Computed values of density of states near the Fermi level and mean nearest-neighbour distance for crystals that contain niobium

Listed in the table are the density of states near the Fermi level and mean nearest-neighbour distance of 11 crystals that contain niobium, computed with PBEsol using the unnamed code. The mean atomic mass was not obtained from the calculations but simply worked out from each formula.

<table>
<tr><th>crystal</th><th>mean atomic mass (u)</th><th>DOS within 0.2 eV of the Fermi level (states/eV per atom)</th><th>mean nearest-neighbour distance (Å)</th></tr>
<tr><td>SrNb2PbO6 (P4/mmm)</td><td>58</td><td>0.310</td><td>2.17</td></tr>
<tr><td>TiNbC2 (P4/mmm)</td><td>41</td><td>0.317</td><td>2.18</td></tr>
<tr><td>Zr3NbN4 (Pm-3m)</td><td>53</td><td>0.397</td><td>2.25</td></tr>
<tr><td>NbAl3Ni2 (P4/mmm)</td><td>49</td><td>0.404</td><td>2.53</td></tr>
<tr><td>NbW2 (CdI2 type)</td><td>154</td><td>0.442</td><td>2.76</td></tr>
<tr><td>ZrNb3N4 (I4/mmm)</td><td>53</td><td>0.454</td><td>2.20</td></tr>
<tr><td>NbCrMo (P3m1)</td><td>80</td><td>0.592</td><td>2.65</td></tr>
<tr><td>NbGa6W2 (C222)</td><td>98</td><td>0.628</td><td>2.61</td></tr>
<tr><td>TaNbMo2 (Cmmm)</td><td>116</td><td>0.644</td><td>2.74</td></tr>
<tr><td>ScNbMo2 (P2/m)</td><td>82</td><td>0.995</td><td>2.74</td></tr>
<tr><td>TiNb2Re (P2/m)</td><td>105</td><td>1.021</td><td>2.70</td></tr>
</table>

TiNb2Re stands out with the highest density of states near the Fermi level in the table (1.021 states/eV per atom), while the lowest density of states near the Fermi level belongs to SrNb2PbO6 (0.310 states/eV per atom). A higher density of states near the Fermi level and a larger mean nearest-neighbour distance tend to go together in these crystals, even if not every crystal fits the pattern. NbGa6W2 and NbW2 are an example that does not fit. Although the density of states near the Fermi level of NbGa6W2 is higher (0.628 states/eV per atom, versus 0.442 states/eV per atom for NbW2), its mean nearest-neighbour distance is smaller (2.61 Å, versus 2.76 Å). It helps to split the table in two. Of the crystals, 3 contain molybdenum, and their mean density of states near the Fermi level is 0.744 states/eV per atom, whereas the other crystals have a mean of 0.497 states/eV per atom.